## Computed volume per atom and band gap of crystals of space group Imm2

This file holds volume per atom and band gap for 8 crystals of space group Imm2. The values come from SCAN calculations run in VASP 6.6.1. Unlike the other values, the mean atomic mass does not come from the calculations. It is fixed by the formula.

\begin{tabular}{lrrr}
\hline
crystal & volume per atom (Å³) & mean atomic mass (u) & band gap (eV) \\
\hline
In2Te3 & 36.69 & 122.49 & 0.47 \\
AlGaInAs3 & 24.47 & 72.72 & 0.81 \\
SiGe9 & 22.60 & 68.18 & 0.41 \\
Al4GaP5 & 20.38 & 33.25 & 1.89 \\
B5SbAs2P2 & 13.60 & 38.76 & 0.62 \\
WMoN2 & 10.06 & 76.95 & 0.00 \\
TaCrN2 & 9.44 & 65.24 & 0.00 \\
Fe3CoB4 & 7.83 & 33.71 & 0.00 \\
\hline
\end{tabular}

The table shows a trend. Where the band gap is larger, the volume per atom is mostly larger. Al4GaP5 is an exception. Its band gap is larger than that of In2Te3 (1.89 eV against 0.47 eV). Yet its volume per atom is smaller: 20.38 Å³ against 36.69 Å³.